## Computed density of states near the Fermi level and Fermi velocity of crystals of space group I-4m2

We calculated the density of states near the Fermi level and Fermi velocity of 7 crystals of space group I-4m2. The method was PBE, and the program was CP2K. The results are in the table. Before these calculations, the structures were relaxed with PBEsol. The mean atomic mass came from the formula alone, not from the calculations.

```
crystal  DOS within 0.2 eV of the Fermi level (states/eV per atom)  mean Fermi velocity (×10⁵ m/s)  mean atomic mass (u)
AlCuAg2                                                       0.31                            10.2                  76.6
TiAl2Ir                                                       0.45                             4.5                  73.5
NbAl2Ru                                                       0.52                             3.8                  62.0
TiAl2Ag                                                       0.75                             3.8                  52.4
NbRuSi2                                                       0.79                             3.8                  62.5
TiCu2Ag                                                       0.82                             2.8                  70.7
NbAl2Ni                                                       0.85                             2.9                  51.4
```

A higher density of states near the Fermi level generally went with a lower Fermi velocity. This was a tendency, not a strict rule. NbAl2Ni went against this. Its density of states near the Fermi level was higher than that of TiCu2Ag (0.85 states/eV per atom against 0.82 states/eV per atom). Yet its Fermi velocity was higher: 2.9 ×10⁵ m/s against 2.8 ×10⁵ m/s. AlCuAg2 had the highest Fermi velocity in the table, 10.2 ×10⁵ m/s. TiCu2Ag had the lowest, 2.8 ×10⁵ m/s.